Listed below are the elastic constant C12, Young's modulus and elastic constant C33 of 12 crystals of three elements, as calculated using LDA and the VASP code.

\begin{tabular}{lrrrr}
\hline
crystal & structure & C12 (GPa) & Young's modulus (GPa) & C33 (GPa) \\
\hline
InPS4 & I-4 & 10.4 & 37 & 40.03 \\
Pb2SeS & R-3m & 32.7 & 86 & 87.99 \\
AlGa2Sb3 & P3m1 & 34.9 & 81 & 110.43 \\
Ga3AsP2 & P3m1 & 50.1 & 130 & 174.21 \\
Ga2AsP & P3m1 & 52.4 & 125 & 182.55 \\
Sr2CaF6 & P-3m1 & 68.1 & 103 & 144.30 \\
Sc2SeO2 & I4/mmm & 69.3 & 111 & 195.24 \\
Mg2CdO3 & P-3m1 & 99.9 & 229 & 324.45 \\
Al3NiPd & P3m1 & 101.4 & 206 & 292.65 \\
TiSi3C4 & P3m1 & 116.0 & 262 & 416.54 \\
TaAlO4 & I-4m2 & 125.2 & 198 & 236.28 \\
AlIn3O6 & R3 & 168.5 & 215 & 252.51 \\
\hline
\end{tabular}

In general, a higher Young's modulus is accompanied by a higher elastic constant C33. An exception is Ga3AsP2: its Young's modulus (130 GPa) is higher than that of Sc2SeO2 (111 GPa), yet its elastic constant C33 (174.21 GPa) is lower than that of Sc2SeO2 (195.24 GPa).

Averaged over the 3 crystals that contain phosphorus, the elastic constant C33 is 132.26 GPa, and over the others 228.93 GPa. Among the crystals considered, TiSi3C4 has the highest elastic constant C33 (416.54 GPa) and InPS4 the lowest (40.03 GPa).